The table lists the maximum zone-centre phonon frequency without LO shift, volume per atom and bulk modulus of 13 crystals that contain tantalum, calculated with PET-OMat-S in UPET.

| crystal | structure | max. phonon at Γ, no LO shift (cm⁻¹) | volume per atom (Å³) | bulk modulus (GPa) |
|---|---|---|---|---|
| Ta6W | Fmmm | 161 | 17.914 | 196.76 |
| Hf2TiTaSi4 | Pmmm | 363 | 16.522 | 135.17 |
| Ta2CrC3 | P-3m1 | 626 | 10.432 | 255.08 |
| Ta3Al5 | P4/mmm | 323 | 16.471 | 140.36 |
| TaVCN | P-6 | 787 | 10.760 | 277.87 |
| TaNbN2 | P4/mmm | 432 | 10.925 | 280.97 |
| TiTaCu | P4/nmm | 245 | 15.733 | 140.41 |
| TaAlCoNi | P4mm | 327 | 13.005 | 187.08 |
| TaMnB2 | Amm2 | 765 | 10.035 | 247.74 |
| Ta2AgSb3 | P-4m2 | 197 | 21.233 | 119.15 |
| TaCoIrRu | Pmmm | 204 | 14.038 | 264.73 |
| Zr2TaSi2 | P4/mbm | 429 | 17.723 | 153.01 |
| TaMo | Cmmm | 207 | 16.912 | 220.02 |

On the whole, the maximum zone-centre phonon frequency without LO shift tends to be lower where the volume per atom is larger. Zr2TaSi2 and TaCoIrRu run against this trend. The volume per atom of Zr2TaSi2 is larger (17.723 Å³ versus 14.038 Å³), while its maximum zone-centre phonon frequency without LO shift is higher (429 cm⁻¹ versus 204 cm⁻¹).

Of the crystals listed, Ta2AgSb3 has the largest volume per atom (21.233 Å³) and TaMnB2 the smallest (10.035 Å³). Although the volume per atom is nearly equal for Ta6W and Zr2TaSi2 (17.914 Å³ against 17.723 Å³), their maximum zone-centre phonon frequency without LO shift differs markedly: 161 cm⁻¹ against 429 cm⁻¹.